Below are SCAN values of minimum direct gaps for 10 crystals that contain magnesium, obtained with VASP. The underlying crystal structures were obtained by relaxation with PBE. The column of mean atomic mass follows directly from each formula.

```
crystal	structure	minimum direct gap (eV)	mean atomic mass (u)
Mg2PBr	R3m	0.817	39.87
MgCdTe2	R3m	1.585	97.98
MgTiO3	R3c	4.008	24.03
Li2MgNb2O7	I4/mmm	2.414	28.00
MgZrO3	I4/mcm	2.633	32.71
MgTiO3	I4/mcm	2.722	24.03
MgGeP2	I-42d	1.771	39.72
MgSnO3	I4/mcm	2.228	38.20
MgHfO3	I4/mcm	2.678	50.16
MgZnO2	R-3m	3.346	30.42
```

Where the mean atomic mass is higher, the minimum direct gap is usually smaller. Counter to this, the minimum direct gap of MgHfO3 (2.678 eV) is larger than that of MgSnO3 (2.228 eV), although MgHfO3 has the higher mean atomic mass (50.16 u against 38.20 u). The mean minimum direct gap is 2.861 eV for the 7 crystals that contain oxygen and 1.391 eV for all others.